## The maximum zone-centre phonon frequency without LO shift, mean nearest-neighbour distance and density of crystals of space group Pmm2 that contain oxygen from calculations

We use MACE with MACE-MPA-0 to calculate the maximum zone-centre phonon frequency without LO shift, mean nearest-neighbour distance and density of 10 crystals of space group Pmm2 that contain oxygen. The table shows the results.

```
crystal    max. phonon at Γ, no LO shift (cm⁻¹)  mean nearest-neighbour distance (Å)  density (g/cm³)
LiNb2AlO6                                   885                               1.9053              4.3
Ta3SbO10                                    901                               1.9505              6.9
LiScHf2O6                                   773                               2.0101              5.9
KLiTa2O6                                    837                               2.0356              6.4
ZrHf2NbO8                                   672                               2.0575              8.2
Ca2SnPbO6                                   636                               2.1107              5.3
Na2HgGeO4                                   545                               2.1297              6.4
Ba2CdGeO5                                   743                               2.1313              5.7
RuSnPb2O6                                   688                               2.1345              8.8
GdScO3                                      566                               2.1725              5.7
```

Of all the crystals here, RuSnPb2O6 shows the highest density, at 8.8 g/cm³, while LiNb2AlO6 shows the lowest density, at 4.3 g/cm³. The density does not follow the mean nearest-neighbour distance in any clear way here.

If we split the table, the 3 crystals that contain lithium reach a mean density of 5.5 g/cm³, and the rest reach 6.7 g/cm³. The mean nearest-neighbour distance is almost the same for Na2HgGeO4 (2.1297 Å) and RuSnPb2O6 (2.1345 Å). Their densities, 6.4 g/cm³ and 8.8 g/cm³, are clearly different.